# Calculated density, lattice parameter a and formation energy of crystals of space group P-4m2 that contain bismuth

Using SevenNet at the SevenNet-0 level, we obtain the density, lattice parameter a and formation energy for 8 crystals of space group P-4m2 that contain bismuth. The table below summarizes them. Unlike the other columns, the mean atomic mass requires no calculation, since the formula determines it.

```
crystal       density (g/cm³)   a (Å)  formation energy (eV/atom)  mean atomic mass (u)
Ba3Ca3InBiO2             5.10  5.2871                      −1.490                 88.80
Ba3Ca3AlBiO2             4.63  5.2689                      −1.391                 80.02
Ba3Ca3GaBiO2             4.95  5.2386                      −1.460                 84.29
Gd2AuBi4                10.92  4.6272                      −0.608                192.48
CuBiTe2                  6.37  4.5420                      −0.147                131.93
Na2MnZnBi2               6.10  4.4675                      −0.128                 97.38
Mn2NiCuBiSb              8.18  4.3273                       0.044                 93.81
TaBiO4                   9.94  3.6211                      −1.987                 75.65
```

Ba3Ca3InBiO2 shows the largest lattice parameter a in the table (5.2871 Å), while TaBiO4 shows the smallest (3.6211 Å). The lattice parameter a and the density largely run against each other: where the lattice parameter a is larger, the density is usually lower. Gd2AuBi4 and Na2MnZnBi2 depart from the trend. With a lattice parameter a of 4.6272 Å, Gd2AuBi4 exceeds Na2MnZnBi2 (4.4675 Å), yet the density of Gd2AuBi4, 10.92 g/cm³, is higher than that of Na2MnZnBi2, 6.10 g/cm³.